For 10 point defects in crystals that contain germanium, change in volume per atom and distance to the site's neighbours were computed with GPAW 26.7.0 at the PBEsol level and are collected below.

```
crystal	crystal structure	defect	change in volume (%)	mean distance to neighbours (Å)
Si2GeN4	Imma	S-doped, cell of 28 atoms	4.967	2.2222
Si3Ge3N8	R3	O-doped, cell of 28 atoms	1.613	1.8862
SiGe2Pb	Pmm2	12.5% P	0.472	2.5723
Si3Ge5	Cm	16.7% P	-0.141	2.4214
Ca4SiGe	P4/mmm	As-doped, cell of 24 atoms	-1.060	3.1154
Ge2TeS	Pm	Sb-doped, −1% biaxial strain in the (001) plane, cell of 32 atoms	-0.753	2.8329
NiPdSiGe	Pmm2	25% Cu	1.296	2.6457
GePb	zinc blende	6.25% Al	-2.095	2.5189
Si2Ge3Sn	Pmn2_1	8.33% Sb	2.821	2.6147
Ge	diamond	12.5% B	-11.713	2.1260
```

With 3.1154 Å, the distance to the site's neighbours of As-doped Ca4SiGe is the largest in the set. At the other end, O-doped Si3Ge3N8 has 1.8862 Å. In this set, change in volume per atom and distance to the site's neighbours appear unrelated.